# Arsenic-doped crystals: substitution energy, change in volume per atom and distance to the site's neighbours

This entry covers 11 arsenic-doped crystals. Their substitution energy, change in volume per atom and distance to the site's neighbours come from PET-OMat-S calculations run in UPET.

```
crystal     crystal structure                      defect  substitution energy (eV)  change in volume (%)  mean distance to neighbours (Å)
GeSnSb2Te5                 Cm  As-doped, cell of 36 atoms                     0.872                -0.920                             2.91
CdHg2Te3                 P3m1  As-doped, cell of 24 atoms                     0.901                -2.034                             2.62
NbAl3                  I4/mmm  As-doped, cell of 36 atoms                     0.956                 0.164                             2.84
Al2Fe3Si3                 P-1  As-doped, cell of 32 atoms                     1.033                 0.875                             2.57
Bi                       R-3m  As-doped, cell of 32 atoms                     0.044                -1.136                             3.22
GaAlN2                     Cm  As-doped, cell of 24 atoms                     4.521                 7.451                             2.27
Si2Ge                      Cm  As-doped, cell of 24 atoms                     0.262                 0.051                             2.47
Si5Ge3                  P-43m  As-doped, cell of 64 atoms                     0.226                 0.233                             2.47
Si5GeSn2                 Cmm2  As-doped, cell of 32 atoms                     0.015                 0.613                             2.59
TaTeF2                 P4/mmm  As-doped, cell of 32 atoms                     0.399                -1.040                             2.47
Si5Ge7                   P3m1  As-doped, cell of 36 atoms                     0.244                 0.737                             2.53
```

Sorting the crystals by substitution energy does not bring any clear order into the change in volume per atom. For the 3 crystals that contain aluminium, the mean substitution energy is 2.170 eV, while the other crystals average 0.370 eV.

Each defect is neutral, and its energy is taken relative to the pure elements, with which atoms are exchanged.